# Crystals of two elements and their volume per atom and density

For 16 crystals of two elements, we calculated the volume per atom and density with LDA as implemented in SIESTA. The calculations do not provide the mean atomic mass. It is obtained from the formula of each crystal.

| crystal | volume per atom (Å³) | density (g/cm³) | mean atomic mass (u) |
|---|---|---|---|
| NiO (rock salt) | 8.33 | 7.45 | 37.35 |
| HgS (rock salt) | 19.82 | 9.75 | 116.33 |
| NiS (R3m) | 12.97 | 5.81 | 45.38 |
| MgSe (rock salt) | 20.25 | 4.24 | 51.64 |
| La2O3 (P321) | 23.12 | 4.68 | 65.16 |
| AgAu (WC type) | 16.35 | 15.48 | 152.42 |
| HfS2 (CdI2 type) | 20.29 | 6.62 | 80.87 |
| SnSe (Pnma) | 25.60 | 6.41 | 98.84 |
| PbTe (CsCl type) | 29.62 | 9.38 | 167.40 |
| TaS2 (P6_3/mmc) | 17.55 | 7.73 | 81.69 |
| TiC (rock salt) | 9.72 | 5.12 | 29.94 |
| Cu2Se (F-43m) | 14.49 | 7.87 | 68.69 |
| FeO (rock salt) | 9.26 | 6.44 | 35.92 |
| ZrS2 (CdI2 type) | 20.85 | 4.12 | 51.78 |
| SnSe2 (CdI2 type) | 24.71 | 6.20 | 92.22 |
| PbS (Cmcm) | 24.46 | 8.12 | 119.63 |

There is a tendency for the volume per atom to be larger where the mean atomic mass is higher. The tendency does not hold for AgAu and La2O3. Although AgAu has a higher mean atomic mass, 152.42 u compared with 65.16 u, its volume per atom of 16.35 Å³ is smaller than the 23.12 Å³ of La2O3. A further exception is found for TaS2 relative to ZrS2. Its mean atomic mass of 81.69 u is higher than the value of 51.78 u for ZrS2. Its volume per atom, however, is smaller, at 17.55 Å³ compared with 20.85 Å³.